Computed mean nearest-neighbour distance and formation energy for crystals of space group Pm

Calculations with PET-OMat-S in UPET 0.3.1 give the mean nearest-neighbour distance and formation energy of 18 crystals of space group Pm, collected in the table. The mean atomic mass requires no calculation, as the formula determines it.

| crystal | mean atomic mass (u) | mean nearest-neighbour distance (Å) | formation energy (eV/atom) |
|---|---|---|---|
| CdHg5Se6 | 132 | 2.7069 | -0.2635 |
| HfTa2W3C6 | 97 | 2.1915 | -0.2767 |
| NiPd3Ir4Si5Ge3 | 94 | 2.4317 | -0.5240 |
| Hf4Nb2C3N3 | 81 | 2.2356 | -1.2856 |
| Ni4CuAgSn2 | 80 | 2.5968 | -0.0444 |
| Sr4Ca4GeSn3 | 78 | 3.2456 | -0.6583 |
| Ni3PtSiGe3 | 77 | 2.3754 | -0.3685 |
| Ni5Pt2IrSi8 | 69 | 2.3220 | -0.5491 |
| Ti2Co3PtSi2 | 65 | 2.3890 | -0.4658 |
| Zr2TaNbC2N2 | 64 | 2.2424 | -1.1330 |
| AlGa3As2P2 | 56 | 2.4054 | -0.4110 |
| HfTi5C3N3 | 41 | 2.1442 | -1.3555 |
| Sc2ZnSnN4 | 41 | 2.0716 | -0.8318 |
| HfSi3Ge2N8 | 37 | 1.7880 | -0.7681 |
| Si7Ge3SnC5 | 37 | 2.0273 | 0.4281 |
| Si2GeC | 35 | 2.0606 | 0.7123 |
| MnFe3B4 | 33 | 1.9700 | -0.4042 |
| Na2H2NCl | 16 | 1.7891 | -0.5843 |

The mean nearest-neighbour distance varies without a discernible dependence on the formation energy. The highest formation energy belongs to Si2GeC (0.7123 eV/atom), the lowest to HfTi5C3N3 (-1.3555 eV/atom).